### The degree of spin polarisation near the Fermi level, density of states near the Fermi level and net spin moment per atom of crystals that contain copper

None of the numbers in this table were measured. They are the degree of spin polarisation near the Fermi level, density of states near the Fermi level and net spin moment per atom of 11 crystals that contain copper, computed with AM05 in VASP 6.6.1. These calculations start from structures that had already been relaxed, using PBEsol rather than the method applied here. Unlike the other columns, the mean atomic mass requires no calculation of the crystal. The formula alone fixes it.

```
crystal	structure	degree of spin polarisation (%)	DOS within 0.2 eV of the Fermi level (states/eV per atom)	mean atomic mass (u)	net moment per atom (μB)
Ba2CuMoSe6	I4/m	81.0	0.468	90.8	0.128
CoCu	Amm2	66.1	0.981	61.2	0.775
CoCu	CsCl type	68.4	0.897	61.2	0.730
CoNi2Cu2	R3m	53.1	0.966	60.7	0.441
Co3Ni4Cu3	P3m1	57.3	0.943	60.2	0.681
Co7Cu	C2/m	73.0	1.113	59.5	1.413
Ni7Cu	Fm-3m	74.1	1.429	59.3	0.485
VCuSeS	Pmm2	99.9	0.443	56.4	0.500
InCuSn2O6	Pmm2	66.7	0.241	51.2	0.022
TiCuPbH6	F-43m	60.9	0.440	36.1	0.064
SrTiCuH6	F-43m	85.5	0.829	22.8	0.117
```

The net spin moment per atom and the density of states near the Fermi level are broadly linked, in that crystals with a larger net spin moment per atom mostly show a higher density of states near the Fermi level. One exception is CoCu (CsCl type). Its net spin moment per atom of 0.730 μB is larger than the 0.485 μB of Ni7Cu, but its density of states near the Fermi level, at 0.897 states/eV per atom, is lower than that of Ni7Cu, at 1.429 states/eV per atom.